## Calculated mean nearest-neighbour distance and minimum direct gap of crystals of three elements

Calculations with rSCAN in GPAW 26.7.0 provided the mean nearest-neighbour distance and minimum direct gap of the 9 crystals of three elements in the table. Unlike the other columns, the mean atomic mass was derived from the formula.

| crystal | mean nearest-neighbour distance (Å) | minimum direct gap (eV) | mean atomic mass (u) |
|---|---|---|---|
| InBN2 (R3m) | 1.6988 | 1.2 | 38.4 |
| Ge2SiN4 (spinel) | 1.8493 | 2.3 | 32.8 |
| MgZn2O3 (P6_3mc) | 1.9680 | 1.9 | 33.8 |
| Ag2GeS3 (Cmc2_1) | 2.3111 | 1.1 | 64.1 |
| Al3As2P (Cmc2_1) | 2.3996 | 2.5 | 43.6 |
| CaCu2S2 (I4/mmm) | 2.5209 | 1.4 | 46.3 |
| BaCu2S2 (I4/mmm) | 2.5716 | 0.7 | 65.7 |
| ScNiSb (half-Heusler) | 2.6288 | 1.4 | 75.1 |
| Cd3Te2Se (P3m1) | 2.7415 | 0.7 | 111.9 |

Grouping the table by whether the crystals contain sulfur gives a mean minimum direct gap of 1.1 eV for those 3 crystals and 1.7 eV for the others. A larger minimum direct gap is mostly accompanied by a lower mean atomic mass in this table. One deviation concerns Al3As2P and MgZn2O3: with 2.5 eV against 1.9 eV, Al3As2P has the larger minimum direct gap, yet its mean atomic mass, 43.6 u, is higher than the 33.8 u of MgZn2O3.